## Mean nearest-neighbour distance, density, minimum direct gap and maximum zone-centre phonon frequency without LO shift for a set of crystals that contain bismuth

We calculated the mean nearest-neighbour distance, density, minimum direct gap and maximum zone-centre phonon frequency without LO shift of 6 crystals that contain bismuth. The method was r2SCAN+D3(BJ)-ATM, and the program was the unnamed code. The results fill the table below.

```
crystal             mean nearest-neighbour distance (Å)  density (g/cm³)  minimum direct gap (eV)  max. phonon at Γ, no LO shift (cm⁻¹)
TaBiBr8 (P2/m)                                    2.577             5.26                    0.794                                250.92
Ca4Bi2O (I4/mmm)                                  2.695             5.41                    1.461                                327.63
LaSc2BiO6 (R3)                                    2.127             6.61                    3.410                                685.58
Li3LaBi2 (P-3m1)                                  2.922             6.64                    0.975                                357.43
K2TaBiO6 (Fm-3m)                                  2.167             6.98                    1.245                                848.46
LaAl2BiO6 (P4/mmm)                                2.034             7.75                    3.807                                714.94
```

The density and the maximum zone-centre phonon frequency without LO shift tend to rise together. Where the density is higher, the maximum zone-centre phonon frequency without LO shift is usually higher too. The tendency does not hold for Li3LaBi2 and LaSc2BiO6. With 6.64 g/cm³ against 6.61 g/cm³, Li3LaBi2 has the higher density, but with 357.43 cm⁻¹ against 685.58 cm⁻¹, its maximum zone-centre phonon frequency without LO shift is lower.

By density, LaSc2BiO6 and Li3LaBi2 are almost twins, at 6.61 g/cm³ and 6.64 g/cm³. By maximum zone-centre phonon frequency without LO shift they are not. It is 685.58 cm⁻¹ for LaSc2BiO6 and 357.43 cm⁻¹ for Li3LaBi2. K2TaBiO6 has the highest maximum zone-centre phonon frequency without LO shift in the table, at 848.46 cm⁻¹. TaBiBr8 has the lowest, at 250.92 cm⁻¹.